I calculated the ionisation energy, electron affinity and minimum direct gap of 9 sheets that contain sulfur with rSCAN, using GPAW 26.7.0, and collected the results in the table below. Before these calculations, the crystal structures were relaxed with PBE+D3(BJ).

```
crystal	form	ionisation energy (eV)	electron affinity (eV)	minimum direct gap (eV)
HfSnS4	3 layers	6.9	6.4	1.309
ZrSnS4	single layer	6.9	6.3	1.259
ZrSeS	4 layers	6.1	5.3	1.457
ZrHf3Se4S4	2 layers	6.1	5.3	0.914
PtS2	3 layers	5.7	5.0	1.228
MoSeS	2 layers	6.1	4.7	1.691
MoS2	single layer	6.2	4.3	1.862
Cu2WSe2S2	single layer	5.7	4.1	1.891
WS2	single layer	6.0	3.9	2.037
```

The minimum direct gap is largest for WS2, at 2.037 eV, and smallest for ZrHf3Se4S4, at 0.914 eV. Crystals with a larger minimum direct gap mostly have a smaller electron affinity. Against this tendency, the electron affinity of HfSnS4 (6.4 eV) is larger than that of ZrHf3Se4S4 (5.3 eV), although HfSnS4 has a larger minimum direct gap (1.309 eV against 0.914 eV). For the 3 crystals that contain zirconium, the minimum direct gap averages 1.210 eV, against 1.670 eV for the remaining ones.